The table below lists the net spin moment per atom, mean nearest-neighbour distance and formation energy of 7 crystals of space group F-43m, all calculated with PBE in GPAW.

```
crystal     net moment per atom (μB)  mean nearest-neighbour distance (Å)  formation energy (eV/atom)
CaTaFePbO6                       0.5                               2.1612                     -2.0866
CsTiTlAgF6                       0.1                               2.2726                     -2.4438
FeMo4Se8                         0.3                               2.4480                     -0.4787
MnCoNiSi                         1.2                               2.4586                     -0.3434
TiCrCo4                          1.2                               2.4743                     -0.0622
MnCoNiGe                         1.2                               2.5058                     -0.1812
MnCoNiSn                         1.3                               2.6142                     -0.0971
```

At the top end of the net spin moment per atom range sits MnCoNiSn with 1.3 μB, and at the bottom end sits CsTiTlAgF6 with 0.1 μB. There is a general tendency for the net spin moment per atom to be larger in crystals whose mean nearest-neighbour distance is larger. Exceptions exist. Take CsTiTlAgF6: its mean nearest-neighbour distance, 2.2726 Å, is larger than that of CaTaFePbO6, 2.1612 Å. Yet its net spin moment per atom, 0.1 μB, is smaller than that of CaTaFePbO6, 0.5 μB.